**Calculated band gaps of crystals of space group P-3m1 that contain oxygen**

Calculations with PBEsol+D3 in GPAW 26.7.0 give the band gaps of 6 crystals of space group P-3m1 that contain oxygen, collected in the table. Before the calculations, each crystal structure was relaxed with PBEsol. The mean atomic mass is not a calculated result but follows from the chemical formula.

| crystal | mean atomic mass (u) | band gap (eV) |
|---|---|---|
| Mg2SiO4 | 20 | 4.720 |
| Mg2GeO4 | 26 | 3.467 |
| Mg2ZnO3 | 27 | 3.068 |
| La2SO2 | 68 | 2.970 |
| AgAuO2 | 84 | 0.000 |
| CuAuO2 | 73 | 0.000 |

The mean band gap is 3.752 eV among the 3 crystals that contain magnesium and 0.990 eV among the others. In most cases, the mean atomic mass is lower where the band gap is larger.